# Crystals of space group P-3m1 that contain platinum: Fermi velocity and formation energy

I calculated the Fermi velocity and formation energy of 7 crystals of space group P-3m1 that contain platinum with PBE, using SIESTA, and put the results in the table below.

| crystal | mean Fermi velocity (×10⁵ m/s) | formation energy (eV/atom) |
|---|---|---|
| Al2CuPt | 8.3 | −0.4040 |
| ZnGa2Pt | 8.5 | −0.3482 |
| ZnPtSn2 | 8.8 | −0.2980 |
| AuPtSn2 | 7.5 | −0.2625 |
| ZnPtGe2 | 7.6 | −0.1987 |
| PdPt2 | 3.3 | −0.0226 |
| Ni2Pt | 2.8 | 0.0008 |

I get the highest formation energy for Ni2Pt, 0.0008 eV/atom, and the lowest formation energy for Al2CuPt, −0.4040 eV/atom. The Fermi velocity and the formation energy run against each other fairly well: a higher Fermi velocity mostly means a lower formation energy, with some exceptions. It doesn't hold for every pair. For ZnPtSn2 I get a Fermi velocity of 8.8 ×10⁵ m/s and a formation energy of −0.2980 eV/atom, for Al2CuPt a Fermi velocity of 8.3 ×10⁵ m/s and a formation energy of −0.4040 eV/atom, so ZnPtSn2 has the higher Fermi velocity but its formation energy is higher.